# A table of minimum direct gaps for crystals that contain sulfur

We calculated the minimum direct gaps of 13 crystals that contain sulfur with PBEsol0, using PySCF 2.15.1. The results are shown in the table below. Before these calculations, the crystal structures had been relaxed with PBE. Unlike the other columns, the mean atomic mass needs no calculation of this kind. We can work it out from the formula alone.

| crystal | minimum direct gap (eV) | mean atomic mass (u) |
|---|---|---|
| Ge2SeS (Pmm2) | 0.976 | 64.07 |
| Li3SbS4 (P-43m) | 4.732 | 33.85 |
| CuAg2TeS3I (Cm) | 2.042 | 78.75 |
| CdS (wurtzite) | 2.434 | 72.23 |
| Ge2Sn2Te3S (Cm) | 1.371 | 99.69 |
| CuAg2TeS3Cl (Cm) | 2.501 | 67.31 |
| Li2CuTeS3I (Cm) | 2.861 | 53.51 |
| AlGaCu2S4 (P-3m1) | 2.511 | 44.00 |
| Cd2HgS3 (P3m1) | 1.615 | 86.93 |
| Cd4SeS3 (Pmm2) | 2.181 | 78.10 |
| PbS (rock salt) | 1.446 | 119.63 |
| Pb2SeS (Pmm2) | 1.481 | 131.36 |
| SnPb3S4 (P4/mmm) | 0.971 | 108.57 |

In this table, a higher mean atomic mass mostly comes with a smaller minimum direct gap. We should read this as a tendency, since not every pair of crystals follows it. CuAg2TeS3I does not follow this pattern. Its mean atomic mass of 78.75 u is higher than the 64.07 u of Ge2SeS, yet its minimum direct gap, 2.042 eV, is larger than that of Ge2SeS (0.976 eV). Of all the crystals in the table, Li3SbS4 has the largest minimum direct gap, at 4.732 eV, and SnPb3S4 has the smallest minimum direct gap, at 0.971 eV. Taking the mean minimum direct gap over the 3 crystals that contain lead gives 1.299 eV. For the remaining crystals, the mean is 2.322 eV.

Calculations of this kind do not tell us whether all of these crystals can actually be made. Some of them exist only on paper.